**Crystals of space group P4/mmm that contain bromine: calculated transverse speed of sound, Young's modulus and Poisson's ratio**

Below are 16 crystals of space group P4/mmm that contain bromine. For each one, Quantum ESPRESSO calculations at the PBEsol level give the transverse speed of sound, Young's modulus and Poisson's ratio shown.

| crystal | transverse speed of sound (km/s) | Young's modulus (GPa) | Poisson's ratio |
|---|---|---|---|
| Ag2BrCl | 1.22 | 26.7 | 0.418 |
| RbAgBr2 | 1.36 | 23.6 | 0.341 |
| KAgBr2 | 1.49 | 27.2 | 0.341 |
| Tl2BrCl | 1.22 | 30.3 | 0.323 |
| Cs2IBr | 1.14 | 12.8 | 0.300 |
| CsRbBr2 | 1.31 | 16.0 | 0.297 |
| Rb2BrCl | 1.55 | 19.5 | 0.284 |
| RbKBr2 | 1.55 | 19.3 | 0.284 |
| Rb2BrF | 1.62 | 22.4 | 0.277 |
| K2BrCl | 1.92 | 23.3 | 0.277 |
| KLiBr2 | 1.88 | 26.8 | 0.274 |
| Na2IBr | 1.70 | 25.8 | 0.270 |
| NaLiBr2 | 2.08 | 36.5 | 0.252 |
| Sr2CaAsBr3 | 2.33 | 52.8 | 0.242 |
| SrCa2AsBr3 | 2.46 | 56.1 | 0.239 |
| Li6BrClO2 | 3.87 | 96.3 | 0.204 |

Ag2BrCl has the highest Poisson's ratio in the table, 0.418, and Li6BrClO2 has the lowest, 0.204. In general, a higher Poisson's ratio goes with a lower transverse speed of sound in this table. The tendency breaks for RbAgBr2 and Cs2IBr. With 0.341 against 0.300, the Poisson's ratio of RbAgBr2 is higher, yet its transverse speed of sound (1.36 km/s) is higher than that of Cs2IBr (1.14 km/s). Another exception appears for KAgBr2 and CsRbBr2. The Poisson's ratio of KAgBr2 is higher than that of CsRbBr2, at 0.341 versus 0.297, but KAgBr2 has a higher transverse speed of sound: 1.49 km/s compared with 1.31 km/s. Averaged over the 3 crystals that contain silver, the Poisson's ratio comes to 0.367. The other crystals give a mean of 0.271.